**Results for crystals that contain tin: mean nearest-neighbour distance and formation energy**

For 8 crystals that contain tin, the mean nearest-neighbour distance and formation energy were calculated with LDA using CP2K, and the results are given below. The mean atomic mass required no calculation. It was determined from the formula of each crystal.

```
crystal            mean nearest-neighbour distance (Å)  mean atomic mass (u)  formation energy (eV/atom)
SnSeS (P3m1)                                      2.62                    77                      -0.397
Cd2SnPb2Te5 (R3m)                                 3.05                   140                      -0.297
ZnSnTe2 (P-6m2)                                   2.70                   110                      -0.114
Mg6SnP (Amm2)                                     2.82                    37                      -0.048
SiGeSn2 (P2_1/m)                                  2.47                    85                       0.074
Si4GeSnPbC5 (Cm)                                  1.98                    48                       0.513
Si2SnC3 (Imm2)                                    1.81                    35                       0.628
Ge3Sn3C2 (R3m)                                    1.98                    75                       0.713
```

Of all entries, the mean nearest-neighbour distance of Cd2SnPb2Te5 was largest (3.05 Å), and that of Si2SnC3 was smallest (1.81 Å). As a tendency, the formation energy was lower for crystals with a larger mean nearest-neighbour distance. Mg6SnP and SnSeS did not follow this tendency. Mg6SnP had the larger mean nearest-neighbour distance of the two (2.82 Å against 2.62 Å), but its formation energy of -0.048 eV/atom was higher than the -0.397 eV/atom of SnSeS.